The table holds ionisation energy and electron affinity for 15 sheets that contain selenium. The values come from HSE06 calculations run in VASP. Before these calculations, each structure was relaxed with r2SCAN.

```
crystal        ionisation energy (eV)  electron affinity (eV)
TiPt2TeSe4S                      5.21                   4.463
Bi2Sb4Se9                        5.92                   4.913
Mo2TeSe3                         5.58                   3.755
HfTiSe2S2                        6.04                   5.139
WSe2                             5.52                   3.518
Ga4TeSeS2                        6.17                   3.421
WTeSe                            5.18                   3.491
Nb2WMoSe8                        5.78                   5.429
BiSbTe2Se                        5.51                   4.417
Pt3Se4S2                         6.26                   4.217
HfSnSe3S                         6.54                   6.031
Hf2Se3S                          6.28                   4.768
GaSe                             6.30                   3.396
Pt2SnTe2Se2S2                    6.08                   4.154
Bi2Sb4Te6Se3                     5.52                   4.512
```

Ionisation energy ranges from 5.18 eV for WTeSe to 6.54 eV for HfSnSe3S. Knowing the ionisation energy of a crystal in this table says little about its electron affinity. For the 3 crystals that contain hafnium, the mean ionisation energy is 6.29 eV, against 5.75 eV for the others.